## Calculation results for point defects in crystals that contain mercury, distance to the site's neighbours, gap between filled and empty levels and change in volume per atom

This table holds calculated distance to the site's neighbours, gap between filled and empty levels and change in volume per atom for 7 point defects in crystals that contain mercury. The method was r2SCAN+D3(BJ), run in VASP.

```
crystal,crystal structure,defect,mean distance to neighbours (Å),gap between filled and empty levels (eV),change in volume (%)
Cd3Hg3SeS5,P3m1,20% Bi,2.9005,0.000,5.71
CdHgI4,P-4m2,25% Te,2.8121,0.000,-4.75
HgO,Pnma,6.25% Bi,2.2782,0.000,-0.51
Cd3HgTe4,R3m,"Se-doped, cell of 32 atoms",2.6890,0.519,-1.20
CdHg6Te5Se2,R3m,20% Sb,2.7826,0.000,-0.89
HgSe,P3_221,"Ge-doped, cell of 24 atoms",2.5382,0.355,-1.21
HgS,P3_221,"Au-doped, cell of 24 atoms",2.3525,0.000,-3.20
```

Here the gap between filled and empty levels does not follow the change in volume per atom in any clear pattern. 3 crystals in the table contain selenium. Their mean change in volume per atom is 1.20 %. The others average -2.42 %.